### Crystals of space group P3m1 that contain sulfur and their band gaps

We calculated the band gaps of 10 crystals of space group P3m1 that contain sulfur at the PBEsol+U level with Quantum ESPRESSO. The values are listed in the table below. The crystal structures had previously been relaxed with PBEsol. Unlike the other columns, the mean atomic mass is obtained from the formula alone and not from the calculations.

| crystal | band gap (eV) | mean atomic mass (u) |
|---|---|---|
| Cd4TeS3 | 0.000 | 84.18 |
| Hg2SeS | 0.000 | 128.05 |
| ZnHgSeS | 0.000 | 94.25 |
| Zn4TeS3 | 0.285 | 60.66 |
| ZnCdSeS | 0.582 | 72.21 |
| Cd2SeS | 0.632 | 83.96 |
| ZnPbSeS | 0.634 | 95.90 |
| CdZnS2 | 1.372 | 60.48 |
| Zn2SeS | 1.542 | 60.45 |
| MgZnSeS | 1.660 | 50.18 |

The mean atomic mass and the band gap are inversely correlated in this set: a higher mean atomic mass is mostly accompanied by a smaller band gap. ZnPbSeS and Zn4TeS3 depart from this trend: ZnPbSeS has the higher mean atomic mass (95.90 u against 60.66 u), yet its band gap is larger (0.634 eV against 0.285 eV). The band gap falls steadily on going down the group in the series Zn2SeS 1.542 eV, Cd2SeS 0.632 eV, Hg2SeS 0.000 eV.